## A comparison of maximum atomic spin moment and maximum gap near the Fermi level among point defects in crystals that contain nitrogen

This screening covered 10 point defects in crystals that contain nitrogen. Their maximum atomic spin moment and maximum gap near the Fermi level were computed with PBEsol in ABINIT and are collected in the table.

```
crystal    crystal structure                                        defect  max. spin moment of an atom (μB)  max. gap near the Fermi level (eV)
AlN                 wurtzite                    Cd-doped, cell of 36 atoms                               0.1                                 3.4
TiNF                  I4_1md                    In-doped, cell of 30 atoms                               0.2                                 1.7
Mg2SiGeN4                 Pc                    Bi-doped, cell of 32 atoms                               0.2                                 1.5
ScAl2GaN4               P3m1                    Mg-doped, cell of 32 atoms                               0.3                                 3.0
Sr2CN2Cl2               C2/m                                         25% S                               0.3                                 2.0
Al3InN4                P-43m                  In vacancy, cell of 31 atoms                               0.3                                 1.6
Si3Ge3N8                  Pm    Ge vacancy (site 2 of 3), cell of 27 atoms                               0.5                                 2.3
Si3N4                  I-43d                     C-doped, cell of 28 atoms                               0.5                                 2.4
Si5GeN8                   Pm                     C-doped, cell of 28 atoms                               0.5                                 2.8
Zr2N2O                  Immm  10% V, +3% biaxial strain in the (100) plane                               0.8                                 1.1
```

Across the table, the maximum atomic spin moment does not follow the maximum gap near the Fermi level in any obvious way. Mean maximum gap near the Fermi level: 2.7 eV for the 3 crystals that contain aluminium, 2.0 eV for all others. At the two ends of the maximum gap near the Fermi level range stand Cd-doped AlN, at the top with 3.4 eV, and Zr2N2O with 10% V, at the bottom with 1.1 eV.